## Calculated band gaps for crystals that contain phosphorus

We calculate the band gaps of 6 crystals that contain phosphorus with r2SCAN, running GPAW, and collect the results in this table. All structures use geometries that r2SCAN+D3(BJ) relaxed beforehand. Unlike the other columns, the mean atomic mass follows from the formula rather than from the calculations.

| crystal | mean atomic mass (u) | band gap (eV) |
|---|---|---|
| B4PN3 (R-3m) | 14.53 | 2.93 |
| PF5 (P6_3/mmc) | 20.99 | 8.59 |
| AlB7P8 (Pmm2) | 21.90 | 0.38 |
| AlB3P4 (Imm2) | 22.91 | 0.94 |
| TiSiP2I2 (Pm) | 65.28 | 0.00 |
| GePbP2 (P3m1) | 85.44 | 0.39 |

PF5 has the largest band gap in the table, at 8.59 eV, and TiSiP2I2 has the smallest, at 0.00 eV. Crystals with a larger band gap mostly have a lower mean atomic mass. PF5 breaks the pattern relative to B4PN3. Its band gap is larger (8.59 eV against 2.93 eV), while its mean atomic mass is higher (20.99 u against 14.53 u).